### Crystals that contain aluminium compared by density, mean nearest-neighbour distance and Fermi velocity

Calculated values only: density, mean nearest-neighbour distance and Fermi velocity of 14 crystals that contain aluminium, obtained with Quantum ESPRESSO 7.5 at the LDA level.

<table>
<tr><th>crystal</th><th>structure</th><th>density (g/cm³)</th><th>mean nearest-neighbour distance (Å)</th><th>mean Fermi velocity (×10⁵ m/s)</th></tr>
<tr><td>ScAlSb2</td><td>P4/mmm</td><td>5.6</td><td>2.83</td><td>5.668</td></tr>
<tr><td>TaAl</td><td>P4/mmm</td><td>10.8</td><td>2.78</td><td>5.506</td></tr>
<tr><td>TiAl</td><td>P-3m1</td><td>3.9</td><td>2.75</td><td>3.739</td></tr>
<tr><td>AlAg</td><td>WC type</td><td>7.1</td><td>2.73</td><td>9.843</td></tr>
<tr><td>AlW3</td><td>Fm-3m</td><td>16.0</td><td>2.69</td><td>4.864</td></tr>
<tr><td>Al2Pt</td><td>antifluorite</td><td>8.3</td><td>2.53</td><td>10.120</td></tr>
<tr><td>Al2AsP</td><td>R-3m</td><td>4.0</td><td>2.53</td><td>7.207</td></tr>
<tr><td>AlRu</td><td>WC type</td><td>7.9</td><td>2.53</td><td>6.218</td></tr>
<tr><td>BeAl</td><td>WC type</td><td>2.4</td><td>2.50</td><td>11.279</td></tr>
<tr><td>AlCuAg</td><td>half-Heusler</td><td>6.9</td><td>2.50</td><td>11.591</td></tr>
<tr><td>VMn2Al</td><td>Heusler</td><td>6.8</td><td>2.46</td><td>2.301</td></tr>
<tr><td>AlCo2Mo</td><td>P4/mmm</td><td>8.7</td><td>2.45</td><td>4.029</td></tr>
<tr><td>VAlFeCo</td><td>F-43m</td><td>7.3</td><td>2.43</td><td>1.633</td></tr>
<tr><td>Al2PN</td><td>R-3m</td><td>3.6</td><td>2.20</td><td>8.437</td></tr>
</table>

For these entries, density and mean nearest-neighbour distance appear unrelated. Between Al2PN (2.20 Å) and ScAlSb2 (2.83 Å) lies the whole spread of mean nearest-neighbour distance in this table.